This memo reports the volume per atom and shear modulus of 15 crystals that contain cobalt. All values were calculated with EAM using LAMMPS 22 Jul 2025.

```
crystal	structure	volume per atom (Å³)	shear modulus (GPa)
FeCo4Ni4	I4/mmm	11.07	68
FeCoNi2	P4/mmm	11.15	64
FeCo2Ni	P2/m	11.15	59
Fe5Co6CuPt2	P4mm	11.54	70
FeCo3Ni3Pd	P-4m2	11.65	59
Fe2CoNi4Pd	Pmma	11.71	56
Fe4Co3Pd	P4/mmm	11.78	66
Fe2CoNi2Pt3	Fmm2	11.95	48
FeCo2Pd	Pmm2	12.23	47
FeCoNiPd	P2/m	12.25	52
CoNi2PdPt	Pc	12.55	58
Co2NiPd2	R3m	12.82	57
CoNiPd2	Pmm2	13.15	50
FeCo2Pd5	Pm	13.59	57
CoAg	NiAs type	14.30	50
```

At 70 GPa, the shear modulus of Fe5Co6CuPt2 is the highest in this set. That of FeCo2Pd, at 47 GPa, is the lowest. The data indicate that shear modulus and volume per atom tend to move in opposite directions. A higher shear modulus is mostly accompanied by a smaller volume per atom. One exception is FeCo2Pd5, compared with Fe2CoNi2Pt3. Although the shear modulus of FeCo2Pd5 is higher (57 GPa against 48 GPa), its volume per atom (13.59 Å³) is larger than that of Fe2CoNi2Pt3 (11.95 Å³). The results for CoNi2PdPt and Fe2CoNi4Pd do not follow the tendency either. CoNi2PdPt shows the higher shear modulus of the two (58 GPa compared with 56 GPa), whereas its volume per atom, at 12.55 Å³, is larger than the value of 11.71 Å³ obtained for Fe2CoNi4Pd.